## Band gap and effective hole mass of crystals that contain bromine

The band gap and effective hole mass given here for 8 crystals that contain bromine are calculated values (LDA, GPAW). Atomic positions and cell parameters were taken from earlier relaxations with PBE+D3(BJ).

```
crystal   structure  band gap (eV)  hole mass (mₑ)
BeBr2          Ibam           4.95            2.63
MgZnBr4        P2/m           3.04            1.09
BiBr3         P-31m           2.41            1.21
LiAlBr4        Cmmm           2.11            1.06
Br2Cl3F3         Cm           1.54            3.02
ScAgBr4        P2/m           1.24            0.94
ScAuBr4        C2/m           0.65            0.96
As4P3Br3         Cm           0.32            0.70
```

Among the listed crystals, the effective hole mass is largest for Br2Cl3F3 (3.02 mₑ) and smallest for As4P3Br3 (0.70 mₑ). For most pairs of crystals in the table, the one with the larger effective hole mass also has the larger band gap. Although the effective hole mass of Br2Cl3F3 (3.02 mₑ) is larger than that of MgZnBr4 (1.09 mₑ), the band gap of Br2Cl3F3 (1.54 eV) is smaller than that of MgZnBr4 (3.04 eV).